### Data on density, volume per atom and band gap for crystals that contain fluorine

Calculations with PBEsol in Quantum ESPRESSO gave the density, volume per atom and band gap shown here for 6 crystals that contain fluorine.

```
crystal      structure  density (g/cm³)  volume per atom (Å³)  band gap (eV)
Sr2Ti2P2OF2     I4/mmm             4.31                16.545           0.00
Nb2F              Fmmm             7.30                15.531           0.00
AuF          rock salt            11.98                14.966           0.00
LiInF4            Cmmm             4.49                12.180           4.45
Zn3CoF8           C2/m             4.88                11.536           0.33
Li3AgF4          Pm-3m             3.74                11.372           0.78
```

The table shows a tendency for the band gap to be smaller in crystals whose volume per atom is larger. The tendency does not hold in every case. Compare LiInF4 and Zn3CoF8: the former has the larger volume per atom (12.180 Å³ against 11.536 Å³), but its band gap is larger (4.45 eV against 0.33 eV).